Listed below are 9 crystals that contain cadmium with their Poisson's ratio and effective electron mass, as obtained from PBEsol calculations in VASP.

| crystal | structure | Poisson's ratio | electron mass (mₑ) |
|---|---|---|---|
| K6ZnCdH10 | I-42m | 0.22 | 0.59 |
| Ga2CdSiAs4 | I-42m | 0.27 | 0.03 |
| Mg2ZnCdO4 | R-3m | 0.30 | 0.25 |
| MgCdHgTe3 | P3m1 | 0.35 | 0.03 |
| Cd4Te3Se | P-43m | 0.35 | 0.05 |
| ZnCdHgS3 | Imm2 | 0.36 | 0.08 |
| Mg2CdSeS2 | Cmc2_1 | 0.37 | 0.21 |
| MgCd2S3 | P3m1 | 0.37 | 0.16 |
| MgCdSe2 | P3m1 | 0.37 | 0.12 |

Within this set of crystals, the Poisson's ratio cannot be inferred from the effective electron mass, since no clear connection between the two is present. The average Poisson's ratio differs between the 3 crystals that contain sulfur (0.37) and the rest of the table (0.31).